In the following table I have gathered the maximum atomic spin moment, degree of spin polarisation near the Fermi level, Debye temperature and elastic constant C33 of 9 crystals of space group P4/mmm, which were obtained from PBEsol calculations carried out in the unnamed code.

| crystal | max. spin moment of an atom (μB) | degree of spin polarisation (%) | elastic Debye temperature (K) | C33 (GPa) |
|---|---|---|---|---|
| Gd4BiSbO4 | 6.831 | 8.56 | 252.24 | 110.0 |
| Gd4BiSbN4 | 6.715 | 34.88 | 182.33 | 39.2 |
| Mn2ZnNi | 3.099 | 44.53 | 407.97 | 186.6 |
| Ba2NbFeO6 | 3.088 | 41.26 | 513.27 | 157.5 |
| Mn4FeCo3 | 2.686 | 80.06 | 536.05 | 316.4 |
| ZrCrCN | 1.991 | 43.61 | 731.09 | 447.9 |
| AlCo2Ag | 1.107 | 78.19 | 409.49 | 199.8 |
| VCrCN | 1.011 | 24.69 | 833.78 | 638.7 |
| NbAlCo2 | 0.737 | 2.17 | 509.77 | 317.7 |

In most cases, the crystals with a higher elastic constant C33 are also the ones whose Debye temperature is higher, so the two properties tend to rise together. AlCo2Ag does not follow this trend, however: its elastic constant C33 is higher than that of Ba2NbFeO6 (199.8 GPa against 157.5 GPa), yet its Debye temperature, 409.49 K, is lower than the 513.27 K of Ba2NbFeO6.